Table of formation energy and mean nearest-neighbour distance for crystals of three elements

Listed below are the formation energy and mean nearest-neighbour distance of 8 crystals of three elements. All values were calculated with PET-MAD-S 1.6 in UPET 0.3.1.

| crystal | structure | formation energy (eV/atom) | mean nearest-neighbour distance (Å) |
|---|---|---|---|
| Zn2AuPd | Heusler | -0.409 | 2.6734 |
| InCu4Ge | P-6m2 | 0.129 | 2.5177 |
| Si6GeC | P3m1 | 0.257 | 2.1912 |
| CuBiS2 | R3m | -0.167 | 2.4297 |
| Cd4HgS5 | P3m1 | -0.712 | 2.5466 |
| CdZnS2 | P3m1 | -0.894 | 2.3866 |
| Na6TeC | P-6m2 | 0.093 | 2.6973 |
| ZrHfGe2 | Pmmm | -0.512 | 2.7516 |

No clear relation between formation energy and mean nearest-neighbour distance appears in these data. Of all entries, Si6GeC has the highest formation energy and CdZnS2 the lowest formation energy, with 0.257 eV/atom and -0.894 eV/atom. The 3 crystals that contain sulfur have a mean formation energy of -0.591 eV/atom, the others one of -0.088 eV/atom.